Calculations with PET-OMat-S in UPET gave minimum optical phonon frequency, elastic constant C13 and shear modulus for 12 crystals that contain copper. The table collects the results.

```
crystal              min. optical phonon at Γ (cm⁻¹)  C13 (GPa)  shear modulus (GPa)
CuGeTe2 (P4/mmm)                                 -32       23.9                   21
Al2CuAg (P4/mmm)                                  52       76.3                   20
Al3NiCuIr (P4mm)                                  99      131.9                   76
Co3Ni4Cu (P4mm)                                   82      148.4                   87
NaGa2CuTe4 (I-42m)                                33       27.5                   11
CoCu2Au3Sn6 (P-3m1)                               34       61.2                   23
CoCu3Ag (I4mm)                                    82      118.9                   45
Al4CuRu (I422)                                   102       24.7                   30
MgCu3O4 (P3m1)                                    55      102.5                   27
AlCuPd2 (I4/mmm)                                 112      142.1                   56
NbAlCuRh (P4mm)                                  137      138.9                   80
FeCuSn2O6 (R3)                                    88       90.9                   58
```

In most pairs of crystals, the one with the higher shear modulus also has the higher minimum optical phonon frequency. Compare Co3Ni4Cu with AlCuPd2. The shear modulus of Co3Ni4Cu is higher: 87 GPa against 56 GPa. The minimum optical phonon frequency of Co3Ni4Cu is lower: 82 cm⁻¹ against 112 cm⁻¹. Crystals that contain aluminium number 5. Their minimum optical phonon frequency averages 100 cm⁻¹. The rest average 49 cm⁻¹.

The table gives imaginary phonon frequencies with a negative sign. Any such entry indicates that this form of the structure is unstable.